Calculated values of maximum zone-centre phonon frequency without LO shift, Poisson's ratio, volume per atom and formation energy are given below for 11 crystals that contain tellurium. All calculations used rev-vdW-DF2 and were run in VASP.

```
crystal	structure	max. phonon at Γ, no LO shift (cm⁻¹)	Poisson's ratio	volume per atom (Å³)	formation energy (eV/atom)
LaTeCl	P6_3mc	186.27	0.3267	33.2	-1.9655
HfTe2	P6_3/mmc	183.27	0.2901	30.3	-0.6804
ReTeS	P6_3mc	370.28	0.2680	20.7	-0.0797
Ge2TeSe	Pmc2_1	202.54	0.2679	26.1	-0.1384
In2TeSe	P3m1	203.32	0.2678	32.9	-0.3691
PtTe2	CdI2 type	163.98	0.2622	25.1	-0.3759
Al2TeSe	P6_3mc	435.41	0.2516	28.2	-0.5261
KNaAl2Te4	I422	331.29	0.2514	30.3	-0.7418
Ga2TeSe	P6_3mc	282.91	0.2485	27.9	-0.4185
ScSiTe3	P-31m	497.01	0.2287	30.2	-0.6698
AlSiTe	R-3m	472.03	0.2278	27.2	-0.2479
```

For maximum zone-centre phonon frequency without LO shift, the extremes are ScSiTe3 at 497.01 cm⁻¹ and PtTe2 at 163.98 cm⁻¹, the former being the highest and the latter the lowest in the table. On the whole, crystals with a higher maximum zone-centre phonon frequency without LO shift have a lower Poisson's ratio. ReTeS and PtTe2 are an exception: the maximum zone-centre phonon frequency without LO shift of ReTeS is higher (370.28 cm⁻¹ against 163.98 cm⁻¹), but its Poisson's ratio of 0.2680 is higher than that of PtTe2 (0.2622). The comparison of Al2TeSe with Ga2TeSe also runs counter to the pattern. The maximum zone-centre phonon frequency without LO shift is higher for Al2TeSe (435.41 cm⁻¹ against 282.91 cm⁻¹), whereas the Poisson's ratio of Al2TeSe is higher (0.2516 against 0.2485). The 3 crystals that contain aluminium have a mean maximum zone-centre phonon frequency without LO shift of 412.91 cm⁻¹, against 261.20 cm⁻¹ for the remainder.